Band gaps computed for crystals that contain tantalum

For 15 crystals that contain tantalum, the band gaps were calculated with HSE06 in VASP 6.6.1 and are given in the table. All structures had been relaxed with PBE before the values were calculated. Mean atomic masses are taken from the chemical formula and are not results of the calculations. Calculations of this kind do not establish that every crystal listed can be synthesised, and some are known only as hypothetical structures.

```
crystal     structure  mean atomic mass (u)  band gap (eV)
TaNb3O8          Cmmm                    49            0.0
Ba2LaTaO6        C2/m                    69            5.0
LaLuTa2O8          P2                    67            5.6
TaIr3O8          Cmmm                    74            0.0
TaN         rock salt                    97            0.0
YTaO4           P-4m2                    56            3.9
TaVS5          Pmn2_1                    56            1.6
TaNbS5             Pm                    62            0.0
ScTaPb2O6        Pmm2                    74            3.5
TaSbO5             Pm                    55            2.6
LuScTa2Se8         Cm                   101            1.2
TaAgO3          Fd-3m                    67            2.5
TaCuO3           R-3c                    58            2.0
TaNbAg2O6          R3                    59            3.4
Ta2O5            Pbam                    63            4.4
```

A similar mean atomic mass does not imply a similar band gap: TaNbS5 and Ta2O5 have 62 u and 63 u but 0.0 eV and 4.4 eV. No clear relation between the mean atomic mass and the band gap is seen in this table. The mean band gap is 3.0 eV for the 11 crystals that contain oxygen and 0.7 eV for all others in the table.